Data on crystals that contain lithium: volume per atom and density

For 14 crystals that contain lithium, the volume per atom and density given here were obtained from PBEsol calculations carried out with GPAW 26.7.0. The mean atomic mass listed in the table is not a result of the calculations but follows directly from the chemical formula.

```
crystal	mean atomic mass (u)	volume per atom (Å³)	density (g/cm³)
NaLiAg6I8 (F-43m)	105.77	34.7	5.06
Na2LiTe3 (Cmcm)	72.62	29.1	4.14
Li2WGeTe6 (R3)	103.59	25.7	6.70
LiFeAgTe2 (C2/m)	85.17	25.1	5.63
CaLiIn2 (F-43m)	69.16	23.0	4.98
LiInCl4 (R-3m)	43.93	22.1	3.30
LiLaVAs2 (Pmmm)	69.33	19.1	6.01
LiLaGeP2 (Pmmm)	56.09	18.9	4.93
Li2TlAu (F-43m)	103.81	17.5	9.85
LiNiRhBi (F-43m)	94.38	14.9	10.49
LiNbO3 (P4mm)	29.57	12.4	3.97
Li4MnF7 (F-43m)	17.97	12.3	2.43
Li2ZrMoO6 (R3)	29.70	10.7	4.60
LiCuB2C2 (Imm2)	19.35	8.1	3.96
```

At one end of the range stands LiNiRhBi, whose density of 10.49 g/cm³ is the highest in the table, and at the other end Li4MnF7, with 2.43 g/cm³. The density and the mean atomic mass tend to rise together: where the density is higher, the mean atomic mass is mostly higher too. LiNiRhBi and NaLiAg6I8 go against this: LiNiRhBi has the higher density of the two (10.49 g/cm³ against 5.06 g/cm³), yet its mean atomic mass is lower (94.38 u against 105.77 u). Density is the mean atomic mass over the volume per atom, so NaLiAg6I8 can be less dense than LiNiRhBi while having heavier atoms only if they take up more room. They do, at 34.7 Å³ per atom against 14.9 Å³. NaLiAg6I8 and CaLiIn2 have nearly the same density, 5.06 g/cm³ and 4.98 g/cm³, but clearly different values of the mean atomic mass, 105.77 u and 69.16 u.